## Computed values of density of states near the Fermi level and work function for films that contain silicon

The following table gives 11 films that contain silicon together with their density of states near the Fermi level and work function, as obtained from optB88-vdW calculations run in CP2K. Before these calculations, the structures had been relaxed with another method, r2SCAN.

| crystal | crystal structure | film | DOS within 0.2 eV of the Fermi level (states/eV per atom) | work function (eV) |
|---|---|---|---|---|
| NbWSi2Ge2(100) | C2/m | 8.1 Å | 0.558 | 4.428 |
| VWSi4(010) | Cmmm | 7.8 Å | 0.620 | 4.451 |
| HfReSi(10-10) | P-62m | 6.0 Å | 0.630 | 4.487 |
| TiTa2Si2(100) | P4/mbm | 13.2 Å | 0.618 | 4.489 |
| WMoSi4(110) | P4/mmm | 9.0 Å | 0.454 | 4.561 |
| TiRu2Si(110) | Heusler | 18.9 Å | 0.240 | 4.604 |
| Pd6Si2Ge(10-10) | P-62m | 17.0 Å | 0.222 | 4.728 |
| MgIr2Si(110) | Heusler | 8.4 Å | 0.473 | 4.778 |
| NiSi(100) | Pmmn | 17.7 Å | 0.306 | 4.869 |
| WSiGe(100) | I4mm | 6.5 Å | 0.740 | 4.908 |
| TiSi2(110) | Fddd | 6.2 Å | 0.483 | 5.076 |

The work function and the density of states near the Fermi level seem to vary independently in this set of crystals, with no clear pattern linking them. At one end of the range is TiSi2(110), whose work function is largest in the table at 5.076 eV, and at the other end is NbWSi2Ge2(100), whose work function is smallest, at 4.428 eV.